The table below lists the densities of states near the Fermi level of 11 crystals that contain silicon, as calculated with MS2 in GPAW. The calculations were performed on structures that had been relaxed beforehand with PBE. It should be kept in mind that the mean atomic mass follows from the composition and was not calculated.

```json
[
  {"crystal": "TiSi2 (Fddd)", "mean atomic mass (u)": 35, "DOS within 0.2 eV of the Fermi level (states/eV per atom)": 0.35},
  {"crystal": "PtSi (rock salt)", "mean atomic mass (u)": 112, "DOS within 0.2 eV of the Fermi level (states/eV per atom)": 0.42},
  {"crystal": "CoPtSiGe (P2_1)", "mean atomic mass (u)": 89, "DOS within 0.2 eV of the Fermi level (states/eV per atom)": 0.49},
  {"crystal": "SiPb2 (Imm2)", "mean atomic mass (u)": 147, "DOS within 0.2 eV of the Fermi level (states/eV per atom)": 0.19},
  {"crystal": "Ni2SiGe (Pmc2_1)", "mean atomic mass (u)": 55, "DOS within 0.2 eV of the Fermi level (states/eV per atom)": 0.29},
  {"crystal": "HfVMoSi6 (P2)", "mean atomic mass (u)": 55, "DOS within 0.2 eV of the Fermi level (states/eV per atom)": 0.33},
  {"crystal": "NbWSiC (P4/mmm)", "mean atomic mass (u)": 79, "DOS within 0.2 eV of the Fermi level (states/eV per atom)": 0.59},
  {"crystal": "TiSiN2 (R-3m)", "mean atomic mass (u)": 26, "DOS within 0.2 eV of the Fermi level (states/eV per atom)": 0.15},
  {"crystal": "Pd6Si2Ge (P-6)", "mean atomic mass (u)": 85, "DOS within 0.2 eV of the Fermi level (states/eV per atom)": 0.21},
  {"crystal": "HfTiSi2 (Cmmm)", "mean atomic mass (u)": 71, "DOS within 0.2 eV of the Fermi level (states/eV per atom)": 0.49},
  {"crystal": "WMoSiC (Pmm2)", "mean atomic mass (u)": 80, "DOS within 0.2 eV of the Fermi level (states/eV per atom)": 0.46}
]
```

The values of density of states near the Fermi level do not follow those of mean atomic mass in any recognizable pattern here. The density of states near the Fermi level ranges from 0.15 states/eV per atom for TiSiN2 to 0.59 states/eV per atom for NbWSiC.